# Record of formation energy and lattice parameter a for crystals of space group P31m that contain carbon

Runs in VASP with PBE gave the formation energy and lattice parameter a of the 17 crystals of space group P31m that contain carbon listed in the table.

| crystal | formation energy (eV/atom) | a (Å) |
|---|---|---|
| Li4Se6CO | -0.39 | 5.96 |
| Hf2TaSi9C12 | -0.11 | 5.51 |
| TaSi5C6 | -0.05 | 5.52 |
| Ta2NbSi9C12 | -0.05 | 5.48 |
| TaNb2Si9C12 | -0.04 | 5.47 |
| Zr3Hf2NbC3N3 | -1.17 | 5.53 |
| Hf2TiSi3C6 | -0.11 | 5.77 |
| Si6GeC5 | 0.00 | 5.59 |
| HfTi2Si3C6 | -0.13 | 5.69 |
| Nb5SiC6 | -0.25 | 6.28 |
| GeSn6C5 | 0.74 | 6.44 |
| GePb6C5 | 1.30 | 6.76 |
| HfTa2Si9C12 | -0.09 | 5.48 |
| HfV2Si3C6 | 0.00 | 5.53 |
| Li4CS6O | -0.45 | 5.67 |
| Si5C | 0.17 | 6.19 |
| Zr3HfNb2C3N3 | -1.12 | 5.49 |

No clear tendency linked the formation energy to the lattice parameter a among these crystals.